Calculations with Quantum ESPRESSO at the PBE level have now been completed for 14 crystals that contain lithium, and the table gives their density, volume per atom and band gap.

```
crystal,density (g/cm³),volume per atom (Å³),band gap (eV)
Li2Pd7Pt7 (Cm),14.7,15.00,0.0
LiPd2As (Heusler),8.4,14.56,0.0
LiRu6P4 (P-6m2),8.2,13.64,0.0
LiCuBi2O6 (R32),7.4,13.07,0.0
Li2PbO3 (C2/c),6.7,11.13,1.1
LiIn2Cu3 (P6_3/mmc),6.3,18.67,0.0
LiTaO3 (cubic perovskite),6.3,12.42,2.4
LiScBi2O7 (C2),6.3,13.93,0.8
K2LiOs2O6 (R-3),6.0,14.20,0.0
CsLiWO4 (I-4),4.3,21.41,4.7
LiMg2Zn (Heusler),2.8,18.21,0.0
KLiTiN2 (P-4m2),2.6,15.49,1.9
Li4BrCl3 (Pm-3m),2.5,18.10,5.8
NaLiO (half-Heusler),2.1,11.84,2.9
```

No clear connection between volume per atom and density appears in these results. The relation used here is simple: mean atomic mass divided by volume per atom gives the density. In u per Å³ this must be multiplied by 1.6605 to reach g/cm³. Among these crystals, CsLiWO4 has the largest volume per atom (21.41 Å³) and Li2PbO3 the smallest (11.13 Å³).